The mean nearest-neighbour distance, density and density of states near the Fermi level of 11 crystals of three elements were calculated with PBE in VASP and are listed below. Unlike the other columns, the mean atomic mass is not a result of the calculations but of the formula.

| crystal | structure | mean nearest-neighbour distance (Å) | density (g/cm³) | mean atomic mass (u) | DOS within 0.2 eV of the Fermi level (states/eV per atom) |
|---|---|---|---|---|---|
| Nb6GaPb | Pm-3 | 2.642 | 9.427 | 104.3 | 1.5 |
| TaGe2Sn | P3m1 | 2.573 | 6.647 | 111.2 | 0.7 |
| WMoO4 | Cmmm | 1.982 | 8.467 | 57.3 | 0.3 |
| ZrPdSi2 | Pmn2_1 | 2.586 | 6.628 | 63.5 | 0.3 |
| CuBiH4 | R-3m | 1.873 | 7.259 | 46.1 | 0.3 |
| LiPbN | P4_2/mmc | 2.155 | 7.287 | 76.0 | 0.2 |
| SiSn5Pb4 | R3m | 2.863 | 6.412 | 145.0 | 0.2 |
| Cu2AgSn | Heusler | 2.764 | 9.034 | 88.4 | 0.2 |
| W3MoC4 | Amm2 | 2.204 | 13.721 | 86.9 | 0.2 |
| ZrTi2C3 | P-3m1 | 2.219 | 5.531 | 37.2 | 0.2 |
| CdSnO2 | P4/mmm | 2.460 | 7.198 | 65.8 | 0.1 |

SiSn5Pb4 has the largest mean nearest-neighbour distance in the table, 2.863 Å, and CuBiH4 the smallest, 1.873 Å. The mean atomic mass tends to be higher where the mean nearest-neighbour distance is larger. This does not hold for ZrPdSi2 and W3MoC4. The mean nearest-neighbour distance of ZrPdSi2, 2.586 Å, exceeds the 2.204 Å of W3MoC4, but the mean atomic mass of ZrPdSi2 is lower: 63.5 u against 86.9 u. Cu2AgSn and TaGe2Sn also depart from the tendency: the mean nearest-neighbour distance of Cu2AgSn, 2.764 Å, is larger than that of TaGe2Sn, 2.573 Å, but the mean atomic mass of Cu2AgSn, 88.4 u, is lower than that of TaGe2Sn, 111.2 u. Similar mean nearest-neighbour distance, different mean atomic mass: W3MoC4 has 2.204 Å and 86.9 u, ZrTi2C3 has 2.219 Å and 37.2 u.